## Films with (11-20) faces: surface energy and mean nearest-neighbour distance

The table lists the surface energy and mean nearest-neighbour distance of 10 films with (11-20) faces. All values were calculated with EAM in LAMMPS.

```
crystal        crystal structure   film  surface energy (J/m²)  mean nearest-neighbour distance (Å)
Ag(11-20)                    hcp  7.2 Å                  1.010                               2.8214
Al3Cu2(11-20)              P-3m1  4.1 Å                  1.087                               2.4662
NiAg(11-20)              WC type  8.2 Å                  1.163                               2.5411
ZrTi2(11-20)               P-6m2  9.4 Å                  1.301                               2.8296
ZrAl(11-20)              WC type  9.2 Å                  1.315                               2.9945
Al2Ni(11-20)               P-3m1  5.6 Å                  1.451                               2.4663
CoCuAg(11-20)               P3m1  4.0 Å                  1.504                               2.5061
AlNi(11-20)                 R-3m  5.5 Å                  1.737                               2.4730
CoNiPd(11-20)               P3m1  7.8 Å                  1.857                               2.4850
Cu(11-20)                    hcp  6.4 Å                  2.091                               2.5127
```

The mean nearest-neighbour distance is largest for ZrAl(11-20) (2.9945 Å) and smallest for Al3Cu2(11-20) (2.4662 Å). Knowing the mean nearest-neighbour distance does not help to predict the surface energy in this set. CoCuAg(11-20) and Cu(11-20) have nearly the same mean nearest-neighbour distance, 2.5061 Å and 2.5127 Å. Their surface energy differs clearly: 1.504 J/m² against 2.091 J/m².